The table lists the band gap, mean nearest-neighbour distance, Fermi velocity and formation energy of 7 crystals that contain calcium, calculated with AM05 in SIESTA.

| crystal | structure | band gap (eV) | mean nearest-neighbour distance (Å) | mean Fermi velocity (×10⁵ m/s) | formation energy (eV/atom) |
|---|---|---|---|---|---|
| CaMg | R-3m | 0.000 | 3.48 | 4.85 | 0.05 |
| CaLi2 | I4/mmm | 0.000 | 3.17 | 5.35 | 0.00 |
| CaGa2 | R-3m | 0.000 | 2.80 | 7.35 | -0.22 |
| CaCd2 | I4/mmm | 0.000 | 3.07 | 7.97 | -0.26 |
| CaSi2 | R-3m | 0.000 | 2.63 | 4.12 | -0.42 |
| CaGe2 | R-3m | 0.000 | 2.73 | 4.49 | -0.52 |
| CaCuO2 | P4/mmm | 0.000 | 2.06 | 6.51 | -1.89 |

At the top of the range in formation energy stood CaMg with 0.05 eV/atom, and at the bottom CaCuO2 with -1.89 eV/atom. As a tendency, crystals with a higher formation energy also showed a larger mean nearest-neighbour distance. One exception was CaGa2: its formation energy was higher than that of CaCd2 (-0.22 eV/atom against -0.26 eV/atom), yet its mean nearest-neighbour distance was smaller (2.80 Å against 3.07 Å).